## A survey of density, Poisson's ratio and bulk modulus in crystals that contain silicon

The following table gathers calculated values of the density, Poisson's ratio and bulk modulus for 13 crystals that contain silicon. All of them come from MACE-MPA-0 calculations carried out in MACE.

| crystal | density (g/cm³) | Poisson's ratio | bulk modulus (GPa) |
|---|---|---|---|
| Pd2W3Si4 (C2/m) | 11.435 | 0.396 | 235.35 |
| CoPtSi (Pm) | 12.025 | 0.362 | 201.98 |
| MnCoIrSi (F-43m) | 11.102 | 0.362 | 226.85 |
| LuNbSiGeO8 (I-4m2) | 5.925 | 0.323 | 201.32 |
| ZrHfSiGeO8 (I-4) | 6.622 | 0.317 | 217.10 |
| NiPd2PtSi4 (Pm) | 8.441 | 0.316 | 155.50 |
| Ti3MoSi2 (Fmm2) | 5.450 | 0.286 | 186.66 |
| ZrTiSiSnO8 (P-1) | 5.182 | 0.282 | 208.54 |
| Si2GePbN4O2 (P1) | 4.867 | 0.269 | 79.90 |
| HfTaSi2 (P4/mmm) | 9.731 | 0.266 | 130.19 |
| SiSe2 (I-42d) | 3.740 | 0.240 | 22.94 |
| TiSiSnO6 (P1) | 3.189 | 0.239 | 22.54 |
| Sr2SiGeO6 (Fm-3m) | 5.761 | 0.204 | 171.71 |

In this set, no crystal exceeds Pd2W3Si4 in bulk modulus (235.35 GPa), and none falls below TiSiSnO6 (22.54 GPa). As a rule, crystals with a higher bulk modulus also tend to have a higher Poisson's ratio, though the tendency is not strict. One exception is Sr2SiGeO6: its bulk modulus of 171.71 GPa is higher than that of Si2GePbN4O2 (79.90 GPa), but its Poisson's ratio, 0.204, is lower than the 0.269 of Si2GePbN4O2.